Calculations with PBE in VASP 6.6.1 supplied the density and volume per atom of the 15 elemental crystals shown in the table.

```
crystal  structure  density (g/cm³)  volume per atom (Å³)
Co           Fd-3m             8.52                  11.5
Bi            Ia-3             8.07                  43.0
Ba          P4/nmm             3.56                  64.1
Ga           P-6m2             5.44                  21.3
C           P3_121             2.02                   9.9
As            Ia-3             4.85                  25.6
Li            Fmmm             0.57                  20.1
Ga            C2/c             6.02                  19.2
Pb        I4_1/amd            10.33                  33.3
Ba            Immm             3.59                  63.5
Sn             P-1             7.15                  27.6
Hf          P3_121            13.30                  22.3
Hf           Pm-3n            13.17                  22.5
Si          P4/mbm             2.71                  17.2
Pt            Immm            20.52                  15.8
```

Across the table, the volume per atom and the density vary without a recognizable connection. The mean atomic mass divided by the volume per atom gives the density. Expressed in u and Å³, the quotient is converted to g/cm³ by multiplying by 1.6605. Of all entries, the largest volume per atom belongs to Ba (P4/nmm) (64.1 Å³) and the smallest volume per atom to C (9.9 Å³).